### Crystals of space group P2/m: Debye temperature and maximum zone-centre phonon frequency without LO shift

For 19 crystals of space group P2/m, the table gives the Debye temperature and maximum zone-centre phonon frequency without LO shift as calculated with PET-OMat-S in UPET 0.3.1.

| crystal | elastic Debye temperature (K) | max. phonon at Γ, no LO shift (cm⁻¹) |
|---|---|---|
| Zr3HfCu2 | 285 | 203 |
| TiWCN | 567 | 753 |
| Fe5Co2Ni3 | 394 | 286 |
| Y2ScInN4 | 566 | 560 |
| MnFe2Pd3 | 362 | 234 |
| Co3Ni4Pt | 433 | 261 |
| FeNi2 | 466 | 283 |
| Ge3SeS2 | 320 | 221 |
| FeCoPd2 | 363 | 255 |
| FeCo2Ni | 462 | 294 |
| Al7Co | 366 | 399 |
| Co2Cu | 422 | 272 |
| Sc2AlInN4 | 681 | 656 |
| Y4Sc3GaN8 | 610 | 588 |
| MnCoSb4 | 307 | 278 |
| Zr2TiN3 | 659 | 575 |
| Pb3SeS2 | 199 | 204 |
| Co5Cu | 453 | 277 |
| AlNiCu2 | 392 | 328 |

On the whole, the crystals with the higher Debye temperature also have the higher maximum zone-centre phonon frequency without LO shift. Co5Cu and Al7Co break the tendency. The Debye temperature is higher for Co5Cu (453 K, against 366 K), while the maximum zone-centre phonon frequency without LO shift is lower for Co5Cu (277 cm⁻¹, against 399 cm⁻¹). We find a further counterexample in Co3Ni4Pt and MnCoSb4. The Debye temperature of Co3Ni4Pt is higher (433 K compared with 307 K), but the maximum zone-centre phonon frequency without LO shift of Co3Ni4Pt is lower than that of MnCoSb4, at 261 cm⁻¹ against 278 cm⁻¹. Sc2AlInN4 has the highest Debye temperature in the table, 681 K, and Pb3SeS2 has the lowest Debye temperature, 199 K.